**Computed minimum optical phonon frequency and elastic constant C44 of crystals that contain silicon**

The following table presents the minimum optical phonon frequency and elastic constant C44 of 15 crystals that contain silicon, as calculated with PET-OMAD-S using UPET 0.3.1.

| crystal | structure | min. optical phonon at Γ (cm⁻¹) | C44 (GPa) |
|---|---|---|---|
| CdCu2SiSe4 | I-4 | 51.48 | 33.5 |
| TiPtSi | half-Heusler | 254.45 | 86.9 |
| CaRh2Si2 | I4/mmm | 165.43 | 70.7 |
| Cr3Si | Pm-3n | 216.03 | 144.3 |
| TaSiC2 | R3m | 139.49 | 56.1 |
| Si5Sn3 | R3m | 36.55 | 24.9 |
| HfMoSi | P3m1 | 123.61 | 69.1 |
| Y3Si2Br | P-3m1 | 85.50 | 37.0 |
| HfTa2Si3C6 | P3m1 | 38.83 | 39.9 |
| Zr5SiN8 | F-43m | 69.21 | 113.0 |
| BaSi2 | P4_332 | 58.36 | 38.5 |
| Si7Ge8Sn | P-4m2 | 39.99 | 49.1 |
| GaCuSiSe4 | I-4 | 71.90 | 39.1 |
| Nb2SiAs | P6_3/mmc | 108.30 | 135.2 |
| Si7GeC8 | F-43m | 200.08 | 218.3 |

Of all the entries, TiPtSi shows the highest minimum optical phonon frequency (254.45 cm⁻¹), while Si5Sn3 shows the lowest minimum optical phonon frequency (36.55 cm⁻¹). Crystals with a higher elastic constant C44 generally have a higher minimum optical phonon frequency as well, although the relation is not strict. One deviation concerns Zr5SiN8 and TaSiC2. The elastic constant C44 is higher for Zr5SiN8, at 113.0 GPa against 56.1 GPa, but the minimum optical phonon frequency of Zr5SiN8, 69.21 cm⁻¹, is lower than that of TaSiC2, 139.49 cm⁻¹.